Each row of the table is one of 7 crystals of space group Fm-3m that contain iodine. The columns give lattice parameter a and elastic constant C44, calculated with MACE-MPA-0 and the program MACE 0.3.16.

```
crystal    a (Å)  C44 (GPa)
LiPb2IO6   8.099      23.45
Sr2AgIO6   8.388      23.44
K2TaI6    11.484       7.16
Cs2PtI6   11.828       4.55
Cs2SnI6   12.018       4.51
Cs2HfI6   12.024       4.53
Cs2TeI6   12.130       4.57
```

- There is a general trend between the lattice parameter a and the elastic constant C44. It is not strict, but a larger lattice parameter a mostly means a lower elastic constant C44.
- An example against the trend is Cs2TeI6 compared with Cs2SnI6. With 12.130 Å against 12.018 Å, Cs2TeI6 has the larger lattice parameter a. Its elastic constant C44, however, is higher: 4.57 GPa against 4.51 GPa.
- Of all the crystals, Cs2TeI6 has the largest lattice parameter a, with 12.130 Å. At the other end stands LiPb2IO6, with 8.099 Å.
- The mean lattice parameter a depends on the group. It is 12.000 Å for the 4 crystals that contain caesium. It is 9.324 Å for those that do not.